Computed mean nearest-neighbour distance and density for crystals that contain tungsten

For 10 crystals that contain tungsten I ran r2SCAN calculations in VASP 6.6.1 to get the mean nearest-neighbour distance and density. The values are in the table.

| crystal | structure | mean nearest-neighbour distance (Å) | density (g/cm³) |
|---|---|---|---|
| TaW3Mo2 | Cm | 2.74 | 15.83 |
| Ti2W3 | Fmmm | 2.73 | 13.40 |
| ZrHf2W2N5 | Imm2 | 2.19 | 13.31 |
| TaW2Si4Ge2 | Cm | 2.64 | 10.40 |
| NbWSiC | R3m | 2.27 | 9.64 |
| HfWO5 | C2 | 1.90 | 8.61 |
| WSnO5 | Cc | 1.87 | 7.54 |
| Ti4WC5 | R-3m | 2.16 | 7.10 |
| Nb3WO8 | P2/m | 1.99 | 7.04 |
| WS3 | P4/nmm | 2.21 | 3.86 |

Crystals with a larger mean nearest-neighbour distance mostly have a higher density as well, though not in every case. WS3 and HfWO5 do not fit the trend: mean nearest-neighbour distance 2.21 Å against 1.90 Å, yet density 3.86 g/cm³ against 8.61 g/cm³, so the density of WS3 is lower. TaW3Mo2 has the largest mean nearest-neighbour distance in the table (2.74 Å), and WSnO5 has the smallest mean nearest-neighbour distance (1.87 Å). ZrHf2W2N5 and Ti4WC5 have nearly the same mean nearest-neighbour distance (2.19 Å and 2.16 Å), but clearly different densities (13.31 g/cm³ and 7.10 g/cm³).